## Computed surface energy and net spin moment per atom for films with (0001) faces

Below are surface energy and net spin moment per atom of 10 films with (0001) faces, calculated with PBEsol using GPAW 26.7.0.

| crystal | crystal structure | film | surface energy (J/m²) | net moment per atom (μB) |
|---|---|---|---|---|
| Co3Ru(0001) | P6_3/mmc | 4.0 Å | 2.626 | 1.3 |
| Ni(0001) | hcp | 6.0 Å | 2.220 | 0.6 |
| GaFe3(0001) | P6_3/mmc | 4.1 Å | 2.119 | 1.8 |
| Mn3Sn(0001) | P6_3/mmc | 6.4 Å | 1.963 | 1.4 |
| V2O3(0001) | R-3c | 9.5 Å | 1.922 | 0.5 |
| GaCo3(0001) | P6_3/mmc | 6.1 Å | 1.909 | 1.1 |
| Fe3Ge(0001) | P6_3/mmc | 8.3 Å | 1.884 | 1.6 |
| VAlO3(0001) | R-3 | 9.1 Å | 1.741 | 0.4 |
| Fe3Sn(0001) | P6_3/mmc | 8.5 Å | 1.688 | 1.7 |
| TiCoO3(0001) | R-3 | 13.8 Å | 0.940 | 0.6 |

Co3Ru(0001) tops the table in surface energy with 2.626 J/m², while TiCoO3(0001) sits at the bottom with 0.940 J/m². Here the surface energy and the net spin moment per atom look unrelated. Mean surface energy: 1.534 J/m² for the 3 crystals that contain oxygen, 2.058 J/m² for the others.